Lattice parameter a and lattice parameter b of crystals of space group Immm that contain nitrogen

Calculations with MACE-MPA-0+D3(BJ), run in MACE, supply the lattice parameter a and lattice parameter b of the 9 crystals of space group Immm that contain nitrogen in the table. The mean atomic mass in the table follows from the formula and not from the calculations.

| crystal | a (Å) | mean atomic mass (u) | b (Å) |
|---|---|---|---|
| YAl4N5 | 2.96 | 26.69 | 4.3805 |
| Sc3Al2N5 | 3.05 | 25.89 | 4.3819 |
| YGa4N5 | 3.07 | 43.78 | 4.5139 |
| Sc4InN5 | 3.20 | 36.47 | 4.5177 |
| LuSc2N3 | 3.22 | 51.15 | 4.5682 |
| YSc4N5 | 3.22 | 33.88 | 4.5730 |
| YSc2N3 | 3.26 | 36.81 | 4.6409 |
| YSc2In2N5 | 3.28 | 47.85 | 4.6453 |
| YIn4N5 | 3.35 | 61.82 | 4.7542 |

On the whole, the lattice parameter b grows with the lattice parameter a: where the lattice parameter a is larger, the lattice parameter b is mostly larger too. Down one group of the periodic table, with only one element changing, the lattice parameter b rises at each step: YAl4N5 4.3805 Å, YGa4N5 4.5139 Å, YIn4N5 4.7542 Å.